# Crystals of space group Pa-3: entropy at 298 K, Grüneisen parameter and bulk modulus

Below are 12 crystals of space group Pa-3. For each one, the table gives entropy at 298 K, Grüneisen parameter and bulk modulus. The values come from PBEsol calculations in VASP 6.6.1.

```
crystal  entropy at 298 K (J/(K·mol of atoms))  Grüneisen parameter at 300 K  bulk modulus (GPa)
PtSb2                                       37                         1.637              121.42
MgTe2                                       41                         1.206               42.48
PtP2                                        21                         1.311              196.84
PdAs2                                       31                         1.608              129.34
RuTe2                                       32                         1.522              130.89
PtBi2                                       47                         1.852               95.44
PtAs2                                       30                         1.453              156.58
OsSe2                                       28                         1.550              181.84
NiSe2                                       34                         1.681              111.03
RhTe2                                       38                         1.582              113.66
GeO2                                        14                         1.499              256.81
SiP2                                        19                         1.146              120.06
```

The bulk modulus ranges from 42.48 GPa for MgTe2 to 256.81 GPa for GeO2. Compare bulk modulus and entropy at 298 K. In most cases, the crystal with the higher bulk modulus has the lower entropy at 298 K. Compare RuTe2 with SiP2. RuTe2 has the higher bulk modulus: 130.89 GPa against 120.06 GPa. Its entropy at 298 K is higher, though: 32 J/(K·mol of atoms) against 19 J/(K·mol of atoms). Going down a group gives this series: PtP2 196.84 GPa, PtAs2 156.58 GPa, PtSb2 121.42 GPa, PtBi2 95.44 GPa. Each step decreases the bulk modulus.